The following table covers 8 cobalt-doped crystals. The gap between filled and empty levels and substitution energy given there were calculated in VASP 6.6.1 with r2SCAN.

```
crystal,crystal structure,defect,gap between filled and empty levels (eV),substitution energy (eV)
SnO2,P4_2/mnm,"Co-doped, cell of 24 atoms",0.732,3.6
LiIO3,P6_3,"Co-doped, cell of 30 atoms",0.395,3.7
WSi2,P6_222,"Co-doped, cell of 27 atoms",0.000,0.3
MgGeAs2,I-42d,"Co-doped, cell of 40 atoms",0.000,1.7
FeBO3,R-3c,"Co-doped, cell of 40 atoms",0.000,1.7
Si13Sn,R3,"Co-doped, cell of 28 atoms",0.000,1.8
PtP2,Pa-3,"Co-doped, cell of 24 atoms",0.000,1.4
InN,wurtzite,"Co-doped, cell of 36 atoms",0.000,1.9
```

At 3.7 eV, the substitution energy of Co-doped LiIO3 is the highest in the table. That of Co-doped WSi2, at 0.3 eV, is the lowest. There is a general tendency for the substitution energy to be higher where the gap between filled and empty levels is larger. This does not hold for Co-doped SnO2 and Co-doped LiIO3. The gap between filled and empty levels of Co-doped SnO2 is larger, at 0.732 eV against 0.395 eV, but its substitution energy is lower, at 3.6 eV against 3.7 eV. Averaged over the 3 crystals that contain oxygen, the substitution energy is 3.0 eV. For the remaining crystals it is 1.4 eV.

The defect energies are for neutral defects, with atoms exchanged with the pure elements.